Computed surface energy, ionisation energy and mean nearest-neighbour distance across a set of films that contain silicon

This table reports the surface energy, ionisation energy and mean nearest-neighbour distance of 11 films that contain silicon, calculated with PBE using VASP.

| crystal | crystal structure | film | surface energy (J/m²) | ionisation energy (eV) | mean nearest-neighbour distance (Å) |
|---|---|---|---|---|---|
| Si2CN4(100) | Aea2 | 11.1 Å | 1.212 | 6.566 | 1.487 |
| SiO2(100) | P4_12_12 | 10.2 Å | 1.915 | 7.061 | 1.587 |
| Si2N2O(110) | Cmc2_1 | 4.7 Å | 1.764 | 6.765 | 1.642 |
| SiGeO4(100) | P-42_1m | 4.4 Å | 0.214 | 7.857 | 1.681 |
| HfSiO4(001) | I4_1/a | 7.9 Å | 0.889 | 7.431 | 1.741 |
| MgSiN2(11-20) | P3m1 | 6.2 Å | 0.916 | 4.959 | 1.769 |
| ZnSiN2(11-20) | R3m | 7.7 Å | 0.991 | 5.519 | 1.771 |
| MgSiO3(0001) | R-3 | 9.1 Å | 0.982 | 5.121 | 1.823 |
| Si3SnC4(11-20) | R3m | 8.1 Å | 2.105 | 4.938 | 1.880 |
| Si5SnC2(010) | Cm | 3.6 Å | 0.816 | 5.017 | 1.951 |
| HfPtSi(110) | half-Heusler | 8.6 Å | 2.049 | 4.113 | 2.548 |

Moving to entries with a higher ionisation energy, one usually finds that the mean nearest-neighbour distance is smaller. One deviation concerns SiGeO4(100) and Si2CN4(100), where the ionisation energy is higher for SiGeO4(100) (7.857 eV, compared with 6.566 eV for Si2CN4(100)) but the mean nearest-neighbour distance of SiGeO4(100) (1.681 Å) is larger than that of Si2CN4(100) (1.487 Å). Likewise, HfSiO4(001) shows the higher ionisation energy when compared with Si2N2O(110) (7.431 eV and 6.765 eV, respectively), but its mean nearest-neighbour distance is larger (1.741 Å against 1.642 Å). With 7.857 eV, SiGeO4(100) shows the highest ionisation energy in the table, while the lowest ionisation energy, 4.113 eV, belongs to HfPtSi(110). The 5 crystals that contain oxygen have a mean ionisation energy of 6.847 eV, compared with 5.185 eV for the rest.